Below, 15 crystals of three elements are compared by their volume per atom, formation energy and elastic constant C12, each calculated with PET-MAD-S 1.6 as implemented in UPET 0.3.1.

| crystal | volume per atom (Å³) | formation energy (eV/atom) | C12 (GPa) |
|---|---|---|---|
| Ge7SnPb4 (P3m1) | 30.1 | 0.219 | 33 |
| GeSn2N4 (I-42d) | 13.6 | 0.097 | 100 |
| HfTeF2 (P4/mmm) | 24.0 | -2.665 | 12 |
| CuBiN2 (I-42d) | 14.5 | 0.828 | 113 |
| HfMo2N3 (P-6m2) | 10.6 | -0.811 | 169 |
| LiIn2Ru (Heusler) | 16.9 | -0.216 | 91 |
| K2WCl6 (Fm-3m) | 25.6 | -1.566 | 19 |
| TiSiC2 (R3m) | 11.7 | -0.225 | 94 |
| Y4PS3 (Pm-3m) | 21.5 | -2.226 | 25 |
| ZnHgS2 (P6_3mc) | 22.7 | -0.587 | 49 |
| Zr2SN2 (P6_3/mmc) | 14.6 | -2.024 | 159 |
| W2SiGe (P-6m2) | 15.4 | 0.079 | 131 |
| TaIrGe (half-Heusler) | 18.0 | -0.672 | 153 |
| Ta2MoN3 (P-6m2) | 10.5 | -1.013 | 167 |
| HfTaC2 (P4/mmm) | 11.7 | -0.933 | 205 |

There is a general trend for the volume per atom to be smaller where the elastic constant C12 is higher. Still, there are departures from the trend, such as TaIrGe and TiSiC2. Here TaIrGe has the higher elastic constant C12, at 153 GPa against 94 GPa, while its volume per atom is larger, at 18.0 Å³ against 11.7 Å³. Ge7SnPb4 and HfTeF2 also go against the tendency. With 33 GPa, Ge7SnPb4 has the higher elastic constant C12 of the two (HfTeF2: 12 GPa), but its volume per atom of 30.1 Å³ is larger than the 24.0 Å³ found for HfTeF2. The highest elastic constant C12 in the table belongs to HfTaC2 (205 GPa), and the lowest to HfTeF2 (12 GPa). Taken as a group, the 3 crystals that contain tantalum show a mean elastic constant C12 of 175 GPa. For the remaining crystals the mean is 83 GPa.